I used SIESTA 5.4.2 with PBE to calculate the electron affinity, ionisation energy and band gap of the 13 films with (0001) faces in this table. The geometries come from an earlier relaxation with PBEsol.

```
crystal            crystal structure                     film  electron affinity (eV)  ionisation energy (eV)  band gap (eV)
GaInO3(0001)                     R-3                    9.4 Å                   4.367                     6.4          1.986
GeSn(0001)                      R-3m          7.1 Å, H-capped                   4.226                     4.5          0.280
KMo3Te3(0001)                 P6_3/m                    9.1 Å                   3.965                     4.2          0.210
SiO2(0001)                    P3_221                    9.1 Å                   4.616                     8.4          3.765
Y2O3(0001)                      R-3c                   10.0 Å                   0.475                     3.4          2.920
GeSb2Te2Se2(0001)               R-3m                   13.0 Å                   3.594                     4.1          0.492
Al3InO6(0001)                      –   9 Å, In at the surface                   2.268                     4.4          2.152
Al8In2O15(0001)                    –  11 Å, In at the surface                   2.236                     4.5          2.248
Si3N4(0001)                   P6_3/m                    5.8 Å                   3.791                     6.1          2.279
Lu2S3(0001)                     R-3c                    6.0 Å                   2.873                     4.6          1.686
Sc2O3(0001)                     R-3c                    4.7 Å                   1.042                     3.8          2.709
CdSnO3(0001)                     R-3                   15.0 Å                   4.832                     6.3          1.457
Ga2O3(0001)                     R-3c                    4.5 Å                   3.648                     6.1          2.500
```

As a rule in this table, a larger electron affinity goes together with a higher ionisation energy. I note KMo3Te3(0001) against Lu2S3(0001) as an exception: the electron affinity is 3.965 eV vs. 2.873 eV, so the electron affinity of KMo3Te3(0001) is larger, while its ionisation energy, 4.2 eV, is lower than the 4.6 eV I get for Lu2S3(0001). I see the same break in the pattern for GeSn(0001) compared with Ga2O3(0001). GeSn(0001) has a larger electron affinity, 4.226 eV to 3.648 eV, while its ionisation energy (4.5 eV) is lower than that of Ga2O3(0001) (6.1 eV).